For 6 point defects in crystals that contain germanium, the gap between filled and empty levels and maximum atomic spin moment were calculated with PBE using GPAW 26.7.0. The results are collected in the following table. Structural relaxation was carried out separately, with LDA, before the present calculations.

| crystal | crystal structure | defect | gap between filled and empty levels (eV) | max. spin moment of an atom (μB) |
|---|---|---|---|---|
| Si9Ge3N16 | P1 | N vacancy (site 8 of 16), cell of 27 atoms | 0.383 | 0.16 |
| Zn2GeSnO6 | R3 | 25% Li | 0.000 | 0.07 |
| Si2GeN4 | Pm | Ge vacancy (site 2 of 2), cell of 27 atoms | 0.000 | 0.37 |
| SiGeN2O | Cc | N interstitial, cell of 31 atoms | 1.354 | 0.33 |
| Si3Ge3N8 | Pm | Ge vacancy (site 1 of 3), cell of 27 atoms | 0.000 | 0.35 |
| SiGeO4 | Pc | B-doped, cell of 24 atoms | 0.197 | 0.19 |

The Ge vacancy in Si2GeN4 shows the largest maximum atomic spin moment, 0.37 μB, whereas Zn2GeSnO6 with 25% Li shows the smallest, 0.07 μB. The table does not suggest any clear connection between the maximum atomic spin moment and the gap between filled and empty levels.